Computed electron affinity, ionisation energy, surface energy and band gap of films with (11-20) faces

I computed electron affinity, ionisation energy, surface energy and band gap for 11 films with (11-20) faces with r2SCAN+D4, using the unnamed plane-wave code. The results are in the table.

```json
[
  {"crystal": "GaCuO2(11-20)", "crystal structure": "R-3m", "film": "4.5 Å", "electron affinity (eV)": 3.83, "ionisation energy (eV)": 4.7, "surface energy (J/m²)": 1.460, "band gap (eV)": 0.88},
  {"crystal": "GaSb(11-20)", "crystal structure": "wurtzite", "film": "10.8 Å", "electron affinity (eV)": 3.79, "ionisation energy (eV)": 4.9, "surface energy (J/m²)": 0.595, "band gap (eV)": 1.11},
  {"crystal": "Ga2PN(11-20)", "crystal structure": "P3m1", "film": "5.3 Å", "electron affinity (eV)": 4.25, "ionisation energy (eV)": 5.6, "surface energy (J/m²)": 0.850, "band gap (eV)": 1.35},
  {"crystal": "GaAlAs2(11-20)", "crystal structure": "P3m1", "film": "12.0 Å", "electron affinity (eV)": 3.93, "ionisation energy (eV)": 5.5, "surface energy (J/m²)": 0.829, "band gap (eV)": 1.53},
  {"crystal": "In3P2N(11-20)", "crystal structure": "P3m1", "film": "3.9 Å", "electron affinity (eV)": 3.71, "ionisation energy (eV)": 5.7, "surface energy (J/m²)": 0.581, "band gap (eV)": 1.94},
  {"crystal": "Zn2Cd2SeS3(11-20)", "crystal structure": "R3m", "film": "10.0 Å", "electron affinity (eV)": 3.95, "ionisation energy (eV)": 6.1, "surface energy (J/m²)": 0.524, "band gap (eV)": 2.14},
  {"crystal": "Ga2O3(11-20)", "crystal structure": "R-3", "film": "7.6 Å", "electron affinity (eV)": 5.22, "ionisation energy (eV)": 8.0, "surface energy (J/m²)": 1.571, "band gap (eV)": 2.76},
  {"crystal": "MgCdS2(11-20)", "crystal structure": "P3m1", "film": "6.0 Å", "electron affinity (eV)": 3.37, "ionisation energy (eV)": 6.4, "surface energy (J/m²)": 0.642, "band gap (eV)": 3.06},
  {"crystal": "AlN(11-20)", "crystal structure": "wurtzite", "film": "9.4 Å", "electron affinity (eV)": 2.40, "ionisation energy (eV)": 6.0, "surface energy (J/m²)": 2.723, "band gap (eV)": 3.60},
  {"crystal": "MgO(11-20)", "crystal structure": "wurtzite", "film": "9.9 Å", "electron affinity (eV)": 2.06, "ionisation energy (eV)": 5.9, "surface energy (J/m²)": 1.627, "band gap (eV)": 3.80},
  {"crystal": "LaAlO3(11-20)", "crystal structure": "R-3c", "film": "8.0 Å", "electron affinity (eV)": 2.06, "ionisation energy (eV)": 6.4, "surface energy (J/m²)": 1.677, "band gap (eV)": 4.32}
]
```

The band gap is largest for LaAlO3(11-20), with 4.32 eV, and smallest for GaCuO2(11-20), with 0.88 eV. Crystals with a larger band gap mostly have a higher ionisation energy too. MgO(11-20) and Ga2O3(11-20) go against this. MgO(11-20) has the larger band gap (3.80 eV against 2.76 eV), yet its ionisation energy is lower: 5.9 eV against 8.0 eV. Mean band gap: 1.53 eV for the 5 crystals that contain gallium, 3.14 eV for the rest.